The following table contains calculated Poisson's ratio, volume per atom and elastic constant C33 for 11 crystals that contain magnesium. The calculations used PBE as implemented in VASP.

| crystal | structure | Poisson's ratio | volume per atom (Å³) | C33 (GPa) |
|---|---|---|---|---|
| MgZn5O6 | P31m | 0.352 | 12.37 | 190.8 |
| Mg4ZnS5 | I4/m | 0.233 | 17.60 | 138.1 |
| MgZnSe2 | P4/mmm | 0.264 | 20.15 | 111.4 |
| Mg2ZnS3 | P3m1 | 0.331 | 22.08 | 106.9 |
| Mg2PBr | P3m1 | 0.325 | 23.39 | 95.9 |
| Mg2SeS | P3m1 | 0.342 | 24.90 | 75.0 |
| Mg4Te2SeS | P3m1 | 0.345 | 29.43 | 62.3 |
| MgCd3Te2S2 | P3m1 | 0.341 | 30.12 | 72.0 |
| K2Mg2SbP | P3m1 | 0.329 | 35.64 | 33.1 |
| MgHgTe2 | P3m1 | 0.340 | 35.68 | 58.0 |
| MgCd2Te3 | P6_3mc | 0.339 | 35.68 | 60.1 |

In general, the elastic constant C33 is lower where the volume per atom is larger. Contrary to this tendency, the elastic constant C33 of MgCd2Te3 (60.1 GPa) is higher than that of K2Mg2SbP (33.1 GPa), even though the volume per atom of MgCd2Te3 (35.68 Å³) is larger than that of K2Mg2SbP (35.64 Å³). The mean elastic constant C33 is 136.8 GPa for the 4 crystals that contain zinc and 65.2 GPa for the rest.

Compared with measurement, volumes from PBE are generally a little too large. The densities derived from them are accordingly a little too small. It cannot be inferred from these calculations that all of the crystals are obtainable in practice, and some have so far been proposed only theoretically.